## Computed bulk modulus and Debye temperature of crystals of space group C2 that contain selenium

The table lists bulk modulus and Debye temperature for 7 crystals of space group C2 that contain selenium, calculated at the PBE level with VASP 6.6.1.

```
crystal,bulk modulus (GPa),elastic Debye temperature (K)
In2SeS2,67,227.08
Mg2Se3C2O3,30,195.60
Si2SeS3,23,293.17
Si2Se3S,21,234.23
ZnHg2Se3,15,124.70
TeSe5,11,132.30
HfSnTe2Se2,8,95.55
```

The bulk modulus tends to follow the Debye temperature: a higher Debye temperature usually comes with a higher bulk modulus. Si2SeS3 and In2SeS2 go against this tendency: Si2SeS3 has the higher Debye temperature (293.17 K against 227.08 K), yet its bulk modulus is lower (23 GPa against 67 GPa). The Debye temperatures span 95.55 K (HfSnTe2Se2) to 293.17 K (Si2SeS3).